**Calculated volume per atom, formation energy and density for crystals of three elements**

Below are volume per atom, formation energy and density for 7 crystals of three elements. They come from calculations with PBE, carried out in VASP. The mean atomic masses were worked out from the formulas alone.

| crystal | structure | volume per atom (Å³) | formation energy (eV/atom) | mean atomic mass (u) | density (g/cm³) |
|---|---|---|---|---|---|
| TaMnZn | Ama2 | 14.1 | −0.029 | 100 | 11.8 |
| Hf2Nb4C5 | C2 | 12.7 | −0.800 | 72 | 9.4 |
| Ti6GaPb | P-6m2 | 17.5 | −0.163 | 71 | 6.7 |
| CdSn3O4 | Cm | 18.2 | −1.085 | 67 | 6.1 |
| V2FePd | P4/mmm | 13.0 | −0.166 | 66 | 8.4 |
| GaCuO2 | P6_3/mmc | 11.4 | −1.322 | 41 | 6.0 |
| Sc5GaN6 | C2/m | 11.3 | −1.566 | 32 | 4.6 |

Broadly, a higher formation energy comes with a higher density in this table, although the pattern is not strict. For Ti6GaPb and Hf2Nb4C5 the order is different: Ti6GaPb has the higher formation energy (−0.163 eV/atom versus −0.800 eV/atom), while its density (6.7 g/cm³) is lower than that of Hf2Nb4C5 (9.4 g/cm³).